# Comparing crystals of three elements by maximum zone-centre phonon frequency without LO shift and elastic constant C44

Here the calculated maximum zone-centre phonon frequency without LO shift and elastic constant C44 are shown for 10 crystals of three elements. The values come from SevenNet-l3i5 calculations carried out in SevenNet. The mean atomic mass follows from the formula of each crystal, so it is known before any calculation is run.

| crystal | max. phonon at Γ, no LO shift (cm⁻¹) | C44 (GPa) | mean atomic mass (u) |
|---|---|---|---|
| GdAgPb (P6_3/mmc) | 140.9 | 23.26 | 157.4 |
| TaCuIr2 (P4/mmm) | 173.2 | 89.84 | 157.2 |
| InCuAu2 (P3m1) | 190.7 | 19.81 | 143.1 |
| Cr3NiPb4 (P-3m1) | 196.8 | 38.50 | 130.4 |
| Ta2AsP (P-6m2) | 341.9 | 142.04 | 116.9 |
| MgZnSe2 (R-3m) | 232.0 | 9.39 | 61.9 |
| Fe2Co2Ni (R3m) | 350.9 | 54.71 | 57.6 |
| Zr4SiO10 (R-3m) | 741.3 | 142.61 | 36.9 |
| Mg4AsCl5 (P-62m) | 325.4 | 17.30 | 34.9 |
| LiBS2 (P3m1) | 830.9 | 15.70 | 20.5 |

The highest elastic constant C44 in the table belongs to Zr4SiO10 (142.61 GPa), and the lowest to MgZnSe2 (9.39 GPa). Knowing the elastic constant C44 of a crystal in this set says little about its mean atomic mass.